**Crystals that contain nitrogen: density of states near the Fermi level and mean nearest-neighbour distance**

The density of states near the Fermi level and mean nearest-neighbour distance of 15 crystals that contain nitrogen were obtained from PBE+D3(BJ) calculations run in VASP, and the results are tabulated here.

| crystal | structure | DOS within 0.2 eV of the Fermi level (states/eV per atom) | mean nearest-neighbour distance (Å) |
|---|---|---|---|
| CaN2 | I4/mmm | 0.44 | 1.617 |
| Ga2InAs2N | P3m1 | 0.12 | 2.267 |
| CuTe2C2N2 | C2/m | 0.11 | 1.515 |
| WSnSe2N2 | P4mm | 0.41 | 2.263 |
| Al2B2PN3 | R3m | 0.06 | 1.721 |
| TiSiN2F2 | Cmmm | 0.41 | 1.898 |
| Y2BBr2N | Cm | 0.34 | 2.191 |
| CdSnN2 | R3m | 0.17 | 2.097 |
| GaB3P2N2 | Cm | 0.15 | 1.634 |
| AlAgNCl | R3m | 0.43 | 2.065 |
| HfPbPN | R3m | 0.30 | 2.442 |
| CdSe3N | C2/m | 0.28 | 2.064 |
| VWSe2N2 | P4/mmm | 0.67 | 2.208 |
| YAlB2N4 | P3m1 | 0.38 | 1.790 |
| NiBBiN | P4/nmm | 0.23 | 1.889 |

The largest mean nearest-neighbour distance in the table, 2.442 Å, was found for HfPbPN. The smallest, 1.515 Å, was found for CuTe2C2N2. The density of states near the Fermi level and the mean nearest-neighbour distance appeared unrelated across the table.